Crystals of space group F-43m: elastic constant C11, density, elastic constant C12 and elastic constant C44

The table below gives elastic constant C11, density, elastic constant C12 and elastic constant C44 for 20 crystals of space group F-43m, all calculated with PET-OMAD-S using UPET.

| crystal | C11 (GPa) | density (g/cm³) | C12 (GPa) | C44 (GPa) |
|---|---|---|---|---|
| MgGaAgPt | 107 | 10.405 | 125 | 47.0 |
| MgInAgSn | 44 | 6.926 | 62 | 7.5 |
| ScZnAlPd | 133 | 6.455 | 102 | 62.1 |
| NbVMo2 | 331 | 9.164 | 147 | 43.0 |
| Li2AuSn | 73 | 8.226 | 58 | 49.7 |
| TiAlAgRu | 180 | 8.010 | 159 | 67.5 |
| Li2PtSb | 94 | 8.877 | 80 | 62.1 |
| TaNbRuW | 382 | 14.619 | 171 | 96.8 |
| NbV4Mo | 262 | 7.647 | 150 | 44.4 |
| MgZnAgSn | 50 | 6.870 | 76 | 6.6 |
| Na2InPb | 22 | 5.626 | 24 | 8.7 |
| Li2HgSn | 42 | 7.297 | 42 | 31.8 |
| Li2GaPt | 104 | 8.623 | 78 | 60.0 |
| LiPtRhBi | 58 | 13.261 | 165 | 46.1 |
| Na2AuSn | 56 | 7.218 | 38 | 23.8 |
| Al2AsP | 110 | 3.068 | 59 | 51.0 |
| HfSn5N8 | 287 | 7.956 | 132 | 124.0 |
| LiIn2Ge | 32 | 6.000 | 50 | 2.8 |
| MoTeS | 77 | 6.489 | 55 | 19.8 |
| Li2GaPd | 88 | 5.809 | 65 | 49.8 |

The highest density in the table belongs to TaNbRuW (14.619 g/cm³), the lowest to Al2AsP (3.068 g/cm³). Crystals with a higher elastic constant C12 mostly have a higher density as well, though not in every case. One exception is ScZnAlPd: its elastic constant C12 is higher than that of Li2AuSn (102 GPa against 58 GPa), yet its density is lower (6.455 g/cm³ against 8.226 g/cm³).